The volume per atom and effective hole mass shown here were calculated for 6 crystals of four elements with VASP 6.6.1 at the rMS-RPBEl level.

```
crystal      structure  volume per atom (Å³)  hole mass (mₑ)
LiAgB2S4           I-4                15.754             1.1
Sc3AgAs2Se2      P-4m2                28.750             1.0
Ba2BiSbO6          R-3                16.172             0.8
Mg2SiGeSe6          R3                22.351             0.5
TaAlPb2O6       P4/mmm                12.490             0.5
Al3AgAs2Se2      P-4m2                24.350             0.4
```

Across these crystals, the volume per atom varies without a clear dependence on the effective hole mass.